**Results for crystals of space group R-3m that contain carbon: density of states near the Fermi level and Fermi velocity**

This table holds the calculated density of states near the Fermi level and Fermi velocity of 8 crystals of space group R-3m that contain carbon. The calculations were done in Elk at the PBEsol level. The crystal structures had been relaxed with r2SCAN before these calculations. The mean atomic mass in the table is not a calculated result. It follows directly from the formula.

| crystal | DOS within 0.2 eV of the Fermi level (states/eV per atom) | mean atomic mass (u) | mean Fermi velocity (×10⁵ m/s) |
|---|---|---|---|
| TiVC2 | 0.41 | 30.71 | 4.122 |
| ScNbC2 | 0.16 | 40.47 | 5.340 |
| TiNbC2 | 0.32 | 41.20 | 6.115 |
| NbVC2 | 0.44 | 41.97 | 4.756 |
| ZrNbC2 | 0.32 | 52.04 | 6.260 |
| Zr2C | 0.55 | 64.82 | 3.793 |
| Hf2C | 0.58 | 123.00 | 3.794 |
| Ta2C | 0.63 | 124.64 | 3.758 |

The Fermi velocity and the density of states near the Fermi level tend to move in opposite directions: where the Fermi velocity is higher, the density of states near the Fermi level is usually lower. ZrNbC2 and ScNbC2 go against this tendency. With a Fermi velocity of 6.260 ×10⁵ m/s, ZrNbC2 is above ScNbC2 (5.340 ×10⁵ m/s), while the density of states near the Fermi level of ZrNbC2, 0.32 states/eV per atom, is higher than that of ScNbC2, 0.16 states/eV per atom. The 4 crystals that contain niobium have a mean Fermi velocity of 5.618 ×10⁵ m/s, while the others average 3.867 ×10⁵ m/s.